Below you'll find density and mean nearest-neighbour distance for 10 crystals that contain niobium. These are calculated values. I used VASP with r2SCAN. The mean atomic mass is not a result of the runs. It comes from the formula.

| crystal | density (g/cm³) | mean nearest-neighbour distance (Å) | mean atomic mass (u) |
|---|---|---|---|
| NbRhO4 (I4_1md) | 6.41 | 1.963 | 43 |
| Nb3VO8 (Pmmm) | 5.50 | 1.997 | 38 |
| Nb3Pt4 (I4/mmm) | 15.14 | 2.726 | 151 |
| TaNb3Ni8 (P3m1) | 10.16 | 2.484 | 77 |
| TiNbC2 (Imma) | 6.37 | 2.198 | 41 |
| RbNbBr3 (P6_3/mmc) | 4.60 | 2.876 | 84 |
| NbV2N3 (P-6) | 6.50 | 1.958 | 39 |
| Nb2CN (P-3m1) | 8.04 | 2.199 | 53 |
| ZrTi2NbN4 (P4/mmm) | 6.59 | 2.157 | 42 |
| TiNbCu4 (Amm2) | 8.11 | 2.571 | 66 |

There is a rough trend. A larger mean nearest-neighbour distance mostly comes with a higher mean atomic mass. The trend breaks for TiNbC2 and NbRhO4. Their mean nearest-neighbour distances are 2.198 Å and 1.963 Å, their mean atomic masses 41 u and 43 u. So TiNbC2 has the larger mean nearest-neighbour distance but a lower mean atomic mass. RbNbBr3 has the largest mean nearest-neighbour distance, at 2.876 Å. NbV2N3 has the smallest, at 1.958 Å.